Point defects in crystals that contain germanium: gap between filled and empty levels and maximum atomic spin moment

The table below lists the gap between filled and empty levels and maximum atomic spin moment of 11 point defects in crystals that contain germanium, as calculated with SCAN in VASP. The calculations start from structures that had already been relaxed at the PBE level.

\begin{tabular}{lrrrr}
\hline
crystal & crystal structure & defect & gap between filled and empty levels (eV) & max. spin moment of an atom (μB) \\
\hline
GeO2 & rutile & N-doped, cell of 24 atoms & 1.615 & 0.638 \\
Si4GeSnN8 & Pm & C-doped, cell of 28 atoms & 1.446 & 0.393 \\
Li6MoGeO8 & P2 & Mo-on-Li antisite (site 5 of 6), cell of 32 atoms & 0.790 & 1.126 \\
Ge3N4 & I-43d & N interstitial, cell of 29 atoms & 0.742 & 0.370 \\
Si2GeN4 & Cc & N-on-Ge antisite, cell of 28 atoms & 0.680 & 0.329 \\
Si5GeN8 & I-4 & Si vacancy (site 1 of 2), cell of 27 atoms & 0.537 & 0.551 \\
Mg2GeSnO6 & R3 & Bi-doped, cell of 40 atoms & 0.338 & 0.177 \\
Si3Ge3N8 & C2 & B-doped, cell of 28 atoms & 0.000 & 0.093 \\
HfTiGe2O8 & I-4m2 & Ga-doped, cell of 24 atoms & 0.000 & 0.116 \\
GeSnP4O14 & P1 & 25\% Si & 0.000 & 0.272 \\
GeSn3O8 & Immm & far pair of P dopants, cell of 24 atoms & 0.000 & 0.406 \\
\hline
\end{tabular}

With 1.126 μB, the Mo-on-Li antisite in Li6MoGeO8 shows the largest maximum atomic spin moment of the set, while B-doped Si3Ge3N8, with 0.093 μB, shows the smallest. For most pairs of crystals in the table, the one with the larger maximum atomic spin moment also has the larger gap between filled and empty levels. GeSn3O8 (far pair of P dopants) and the N-on-Ge antisite in Si2GeN4 illustrate that the relation is not strict: GeSn3O8 (far pair of P dopants) has the larger maximum atomic spin moment of the two (0.406 μB against 0.329 μB), yet the smaller gap between filled and empty levels (0.000 eV against 0.680 eV).